### Calculated maximum atomic spin moment and formation energy of crystals of space group P4/mbm that contain boron

For 13 crystals of space group P4/mbm that contain boron, the table reports the maximum atomic spin moment and formation energy as calculated with PBE in VASP. The mean atomic mass does not come from the calculations. It follows from the formula.

| crystal | max. spin moment of an atom (μB) | formation energy (eV/atom) | mean atomic mass (u) |
|---|---|---|---|
| Tl2CoPd5B2 | 1.92 | 0.127 | 102.14 |
| Mg2VAu5B2 | 1.76 | 0.099 | 110.60 |
| Cr3Ru5B2 | 2.19 | −0.056 | 68.30 |
| Mg2CrCo5B2 | 1.03 | −0.161 | 41.69 |
| Mg2NiIr5B2 | 0.35 | −0.372 | 109.00 |
| Ta3Mn5B2 | 0.92 | −0.374 | 83.92 |
| Ta3Co5B2 | 0.01 | −0.391 | 85.91 |
| Sc3Ni5B2 | 0.00 | −0.513 | 45.00 |
| Sc2NiIr5B2 | 0.46 | −0.674 | 113.13 |
| Sc2CrRh5B2 | 2.62 | −0.679 | 67.81 |
| V2CrB2 | 0.00 | −0.696 | 35.10 |
| Ta2CrB2 | 0.00 | −0.702 | 87.10 |
| Sc2MnIr5B2 | 3.43 | −0.742 | 112.76 |

The table places Tl2CoPd5B2 at the top in formation energy with 0.127 eV/atom and Sc2MnIr5B2 at the bottom with −0.742 eV/atom. The maximum atomic spin moment and the formation energy show no clear relation in this table. The mean formation energy is −0.652 eV/atom for the 4 crystals that contain scandium and −0.281 eV/atom for all other entries.